### A look at density of states near the Fermi level and outward shift of the neighbours in point defects in crystals that contain germanium

Each of the 6 point defects in crystals that contain germanium in this table comes with its density of states near the Fermi level and outward shift of the neighbours, as calculated with rVV10 in the unnamed plane-wave code.

```
crystal	crystal structure	defect	DOS within 0.4 eV of the Fermi level (states/eV per atom)	mean outward shift of neighbours (Å)
GaGe2SbTe5	P3m1	Sb-on-Ge antisite (site 1 of 2), cell of 36 atoms	0.36	0.070
GaGe3BiTe6	Cm	Te vacancy (site 5 of 6), cell of 32 atoms	0.36	0.415
Ge2SnSb2Te6	R3m	Te vacancy (site 6 of 6), cell of 32 atoms	0.34	0.410
InGe2SbTe5	P3m1	Sb-on-Te antisite (site 5 of 5), cell of 36 atoms	0.33	-0.059
Sc2GeTe2Se2	R3m	Te vacancy (next to 3 Ge), cell of 27 atoms	0.29	-0.151
GeSn5C4	R3m	C vacancy (site 1 of 4), cell of 29 atoms	0.21	-0.237
```

A higher density of states near the Fermi level mostly comes with a larger outward shift of the neighbours. The trend does not hold for the Sb-on-Ge antisite in GaGe2SbTe5 and the Te vacancy in Ge2SnSb2Te6. With 0.36 states/eV per atom against 0.34 states/eV per atom, the Sb-on-Ge antisite in GaGe2SbTe5 is the one whose density of states near the Fermi level is higher, but its outward shift of the neighbours is smaller (0.070 Å against 0.410 Å). Of all the crystals here, the Te vacancy in GaGe3BiTe6 has the largest outward shift of the neighbours (0.415 Å) and the C vacancy in GeSn5C4 the smallest (-0.237 Å).